# Surface energy and mean nearest-neighbour distance of films with (11-20) faces

The following table gives calculated surface energy and mean nearest-neighbour distance for 11 films with (11-20) faces. The calculations used PET-OMat-S and were carried out with UPET.

| crystal | crystal structure | film | surface energy (J/m²) | mean nearest-neighbour distance (Å) |
|---|---|---|---|---|
| MnFeSe2(11-20) | P-3m1 | 3.8 Å | 0.106 | 2.44 |
| Al2PN(11-20) | P3m1 | 10.5 Å | 0.211 | 1.99 |
| CdZnS2(11-20) | P3m1 | 9.8 Å | 0.292 | 2.39 |
| NiS(11-20) | R3m | 14.1 Å | 0.477 | 2.20 |
| SiGe2Pb(11-20) | P3m1 | 6.3 Å | 0.489 | 2.53 |
| Al3GaSb4(11-20) | R3m | 8.7 Å | 0.521 | 2.68 |
| In5AsP4(11-20) | R3m | 8.5 Å | 0.533 | 2.57 |
| Ga2In3As2P3(11-20) | R3m | 6.1 Å | 0.558 | 2.47 |
| InNi3Bi(11-20) | P-6m2 | 8.5 Å | 0.749 | 2.54 |
| Ta2AlC(11-20) | R-3m | 6.2 Å | 2.459 | 2.28 |
| Ti2CN(11-20) | P-3m1 | 9.0 Å | 2.874 | 2.05 |

These data do not suggest a clear dependence of the mean nearest-neighbour distance on the surface energy. Within the table, the surface energy is highest for Ti2CN(11-20), at 2.874 J/m², and lowest for MnFeSe2(11-20), at 0.106 J/m².